### Poisson's ratio, elastic constant C13, minimum optical phonon frequency and bulk modulus of crystals that contain cobalt

This table covers 19 crystals that contain cobalt. For each, it gives the Poisson's ratio, elastic constant C13, minimum optical phonon frequency and bulk modulus, calculated with MACE-MPA-0 in MACE.

\begin{tabular}{lrrrrr}
\hline
crystal & structure & Poisson's ratio & C13 (GPa) & min. optical phonon at Γ (cm⁻¹) & bulk modulus (GPa) \\
\hline
CdCo & P6/mmm & 0.34 & 32 & -58.53 & 86.18 \\
HfV2Co2 & I4/mmm & 0.39 & 125 & 99.20 & 142.42 \\
Co2Cu3 & R-3m & 0.31 & 77 & 71.50 & 157.29 \\
Fe4CoNi3 & R3m & 0.37 & 95 & 39.41 & 158.20 \\
Co5Pd3SiGe3 & P3m1 & 0.42 & 120 & 49.18 & 159.79 \\
CoCu & I4\_1/amd & 0.31 & 138 & 140.39 & 159.98 \\
CoNiPtSi6 & P3m1 & 0.39 & 138 & 43.79 & 162.04 \\
Co3Cu2Pd & P3m1 & 0.29 & 82 & 65.03 & 162.87 \\
TaAl2Co & I-4m2 & 0.37 & 135 & 90.11 & 165.60 \\
Co2RuSi6 & P-3m1 & 0.41 & 143 & 79.82 & 173.24 \\
MnFeCo2Ni4 & P-4m2 & 0.28 & 150 & 148.64 & 185.26 \\
CoNi6Sn & P4/mmm & 0.30 & 152 & 73.12 & 187.55 \\
FeCoPt & I4mm & 0.32 & 168 & 114.81 & 196.56 \\
Co2NiRu & P3m1 & 0.29 & 103 & 108.18 & 209.14 \\
Co3PdPt2 & P3m1 & 0.32 & 134 & 42.41 & 211.68 \\
CoMoGe & P-62m & 0.35 & 188 & 52.80 & 216.95 \\
Co2NiRu & P4/mmm & 0.28 & 167 & 147.29 & 223.78 \\
Co3IrRu & I4mm & 0.28 & 197 & 105.60 & 241.63 \\
NbCo6W & P-6m2 & 0.30 & 155 & 107.07 & 249.35 \\
\hline
\end{tabular}

A trend links the two properties. When the elastic constant C13 is higher, the bulk modulus is usually higher as well. CoCu and Co2NiRu (P3m1) go against this trend. The elastic constant C13 of CoCu is higher (138 GPa against 103 GPa). Yet its bulk modulus is lower: 159.98 GPa against 209.14 GPa. Co3IrRu has the highest elastic constant C13, 197 GPa. CdCo has the lowest elastic constant C13, 32 GPa. Negative entries in the table denote imaginary phonon frequencies. These indicate that the structure is not stable in this form.